I calculated the shear modulus, maximum zone-centre phonon frequency without LO shift and minimum optical phonon frequency of 12 crystals of the Cu3Au type with PBEsol in GPAW, and the table below lists the results.

| crystal | shear modulus (GPa) | max. phonon at Γ, no LO shift (cm⁻¹) | min. optical phonon at Γ (cm⁻¹) |
|---|---|---|---|
| LaGe3 | 46 | 187.2 | -53 |
| LuGa3 | 46 | 189.4 | 105 |
| TiPd3 | 101 | 220.5 | 144 |
| Fe3Sb | 49 | 255.2 | 117 |
| CoCu3 | 59 | 270.8 | 181 |
| TiCo3 | 124 | 295.2 | 206 |
| Ni3Ge | 99 | 300.1 | 172 |
| Ni3Si | 118 | 338.6 | 209 |
| Mg3Ni | 32 | 340.3 | 125 |
| Al3Rh | 50 | 367.4 | 138 |
| Al3Ir | 66 | 375.1 | 135 |
| Al3Co | 68 | 409.8 | 154 |

The shear modulus and the minimum optical phonon frequency tend to rise together in this table, although a few rows break the pattern. I note TiPd3 as an exception. Against CoCu3, it has the higher shear modulus (101 GPa against 59 GPa), while its minimum optical phonon frequency is lower (144 cm⁻¹ against 181 cm⁻¹).

In the phonon table below, a negative frequency stands for an imaginary one. I read any such entry as a sign that the structure is not stable in this form.